The table lists 9 crystals with the antifluorite structure. For each, it gives the lattice parameter a, formation energy, minimum optical phonon frequency and maximum zone-centre phonon frequency without LO shift. All values were calculated with PBEsol in the unnamed code.

| crystal | a (Å) | formation energy (eV/atom) | min. optical phonon at Γ (cm⁻¹) | max. phonon at Γ, no LO shift (cm⁻¹) |
|---|---|---|---|---|
| In2Au | 6.53 | -0.251 | 116.4 | 119.8 |
| Zn2Ge | 5.94 | 0.094 | 127.9 | 167.4 |
| Ga2Au | 6.09 | -0.250 | 142.6 | 149.7 |
| Mg2Sn | 6.75 | -0.216 | 190.5 | 215.5 |
| Al2Au | 6.00 | -0.457 | 228.6 | 264.2 |
| Mg2Si | 6.33 | -0.154 | 259.1 | 280.6 |
| Al2Co | 5.60 | -0.279 | 280.7 | 331.7 |
| Co2P | 5.10 | -0.661 | 308.9 | 417.9 |
| Be2Si | 5.26 | 0.227 | 370.5 | 461.5 |

The top value of the formation energy belongs to Be2Si: 0.227 eV/atom. The bottom value belongs to Co2P: -0.661 eV/atom. There is no clear trend between the formation energy and the lattice parameter a. High and low values are mixed. One element moves down its group in Al2Au -0.457 eV/atom, Ga2Au -0.250 eV/atom, In2Au -0.251 eV/atom. The formation energy rises at some steps and falls at others.